### Poisson's ratio, minimum optical phonon frequency and bulk modulus computed for crystals that contain iridium

For 8 crystals that contain iridium, the Poisson's ratio, minimum optical phonon frequency and bulk modulus given below were obtained from HSE06 calculations performed with the unnamed plane-wave code.

| crystal | structure | Poisson's ratio | min. optical phonon at Γ (cm⁻¹) | bulk modulus (GPa) |
|---|---|---|---|---|
| AlIrO4 | I4_1md | 0.284 | 192.8 | 266.37 |
| GaIrO4 | I4_1md | 0.312 | 146.6 | 255.55 |
| NbRhIr2 | P4/mmm | 0.233 | 143.1 | 333.83 |
| Al4CoNi2Ir | Pmmm | 0.275 | 130.5 | 195.40 |
| NbAl5Ir2 | I4/mmm | 0.229 | 116.8 | 169.43 |
| Ta6RhIr | Pm-3 | 0.274 | 93.1 | 253.50 |
| SrIrAs | P6_3/mmc | 0.317 | 49.8 | 90.56 |
| Ta2Al3Ir | P6_3/mmc | 0.254 | 39.3 | 202.81 |

In general, a higher bulk modulus is accompanied by a higher minimum optical phonon frequency. Not all crystals follow this pattern. The bulk modulus is higher for Ta6RhIr (253.50 GPa) than for Al4CoNi2Ir (195.40 GPa), whereas the minimum optical phonon frequency of Ta6RhIr (93.1 cm⁻¹) is lower than that of Al4CoNi2Ir (130.5 cm⁻¹).